### Calculation of work function and density of states near the Fermi level for films that contain silicon

The table lists the work function and density of states near the Fermi level of 17 films that contain silicon, as calculated with optB86b-vdW in VASP 6.6.1. The crystal structures had been relaxed with PBEsol before these calculations were made.

| crystal | crystal structure | film | work function (eV) | DOS within 0.2 eV of the Fermi level (states/eV per atom) |
|---|---|---|---|---|
| ZrTiSi2(100) | – | 7 Å, Zr at the surface | 3.73 | 0.52 |
| TiSi2(001) | Fddd | 10.6 Å | 3.86 | 0.56 |
| Zr2SiC(010) | Pmc2_1 | 15.1 Å | 4.06 | 0.40 |
| ZrNiSi2(100) | Pmn2_1 | 7.7 Å | 4.17 | 0.34 |
| MoSi(001) | P2_13 | 9.7 Å | 4.29 | 0.71 |
| HfTa2Si4Ge2(001) | C222 | 20.1 Å | 4.43 | 0.43 |
| TaWSi4(010) | Cmmm | 16.0 Å | 4.45 | 0.36 |
| WMoSi4(100) | Cmmm | 9.0 Å | 4.47 | 0.46 |
| W3Si5Ge(010) | Fmm2 | 6.8 Å | 4.51 | 0.70 |
| WSiGe(110) | I4mm | 11.5 Å | 4.52 | 0.62 |
| W3Si4Ge2(100) | Fmm2 | 6.9 Å | 4.52 | 0.71 |
| ZrCuSiAs(100) | P4/nmm | 7.3 Å | 4.71 | 0.51 |
| SiC(100) | Ama2 | 7.2 Å | 4.75 | 0.19 |
| Re2Si(110) | I4/mmm | 10.3 Å | 4.75 | 0.64 |
| Ru2Si(001) | Pnma | 11.1 Å | 4.81 | 0.85 |
| CoNiSiGe(010) | Pmn2_1 | 15.8 Å | 4.81 | 0.56 |
| NiPdSi2(010) | Pmn2_1 | 21.5 Å | 4.93 | 0.35 |

No consistent trend of the work function with the density of states near the Fermi level could be identified in the table. The largest work function in the table is found for NiPdSi2(010) (4.93 eV), the smallest for ZrTiSi2(100) (3.73 eV).